We calculated the density and volume per atom of 15 crystals of space group R3m that contain phosphorus with PBEsol. The runs were done in GPAW 26.7.0. The table shows the results. The mean atomic mass is not a calculated result. It follows from the formula.

| crystal | density (g/cm³) | volume per atom (Å³) | mean atomic mass (u) |
|---|---|---|---|
| AuBiPI | 8.38 | 27.95 | 141.0 |
| LaLuPCl | 6.87 | 22.97 | 95.1 |
| Nb2Cd3Sb3P | 6.54 | 25.95 | 102.1 |
| BBiAsP | 6.48 | 20.87 | 81.4 |
| GaInBiP | 6.23 | 28.30 | 106.1 |
| Cd4Ge4As7P | 5.33 | 25.21 | 81.0 |
| GaInSbP | 5.20 | 26.94 | 84.3 |
| GaInAsP | 4.98 | 24.19 | 72.6 |
| LiInPI | 4.76 | 24.38 | 69.9 |
| GeSnPCl | 4.75 | 22.53 | 64.4 |
| AlBSbP | 4.10 | 19.31 | 47.6 |
| GaAlP2 | 3.20 | 20.58 | 39.7 |
| B2PN | 3.17 | 8.72 | 16.7 |
| AlBP2 | 2.61 | 15.87 | 24.9 |
| BeSiP2 | 2.49 | 16.54 | 24.8 |

The volume per atom ranges from 8.72 Å³ for B2PN to 28.30 Å³ for GaInBiP. The mean atomic mass and the volume per atom tend to rise together. A higher mean atomic mass mostly goes with a larger volume per atom. The tendency does not hold for LaLuPCl and Cd4Ge4As7P. The mean atomic mass of LaLuPCl is higher (95.1 u, against 81.0 u for Cd4Ge4As7P). Its volume per atom is smaller (22.97 Å³, against 25.21 Å³). BBiAsP and LiInPI are another exception. BBiAsP has the higher mean atomic mass (81.4 u against 69.9 u), but its volume per atom is smaller: 20.87 Å³ against 24.38 Å³. Consider GaInAsP 24.19 Å³, GaInSbP 26.94 Å³, GaInBiP 28.30 Å³. One element goes down a group from each crystal to the next. The volume per atom rises every time. The mean volume per atom is 16.19 Å³ for the crystals that contain boron. There are 4 of them. The mean for all other crystals is 24.14 Å³.